Calculations with rev-vdW-DF2 in CP2K supply the density, formation energy and lattice parameter a of 17 crystals of the Cu3Au type, and these values make up the table below. It should be kept in mind that the mean atomic mass follows from the formula alone and is not a computed result.

```
crystal	density (g/cm³)	mean atomic mass (u)	formation energy (eV/atom)	a (Å)
ZnPt3	18.001	163	-0.3101	3.915
GaIr3	18.598	162	0.0233	3.864
TaPd3	13.482	125	-0.3376	3.950
LaPb3	10.074	190	-0.4368	5.005
AgPt3	18.205	173	0.0450	3.984
LaSn3	7.090	124	-0.5485	4.876
AlIr3	17.621	151	-0.2881	3.846
Ti3Nb	5.664	59	0.0824	4.108
Al3Rh	5.264	46	-0.4224	3.871
Mg3Zn	2.780	35	-0.0039	4.355
Ir3Pb	19.568	196	0.6813	4.052
Ag3Au	12.405	130	-0.0493	4.115
TaRh3	13.940	122	-0.6297	3.878
ZnAg3	9.618	97	-0.0310	4.065
Sc3Zn	4.000	50	-0.1208	4.364
InIr3	18.301	173	0.2121	3.974
Ag3Pt	12.691	130	0.0232	4.079
```

- Among these crystals, Ir3Pb has the highest density and Mg3Zn the lowest.
- A general tendency may be observed here: the higher the mean atomic mass, the higher, as a rule, the density.
- The tendency does not hold in every case. Compare LaPb3 and AlIr3: the former has the higher mean atomic mass (190 u against 151 u), but its density is lower (10.074 g/cm³ against 17.621 g/cm³).
- LaPb3 is the less dense of the two, although its atoms are heavier. The reason is that they take up more room: the volume per atom is 31.34 Å³ for LaPb3 against 14.22 Å³ for AlIr3. Since density is the mean atomic mass divided by the volume per atom, this accounts fully for the difference.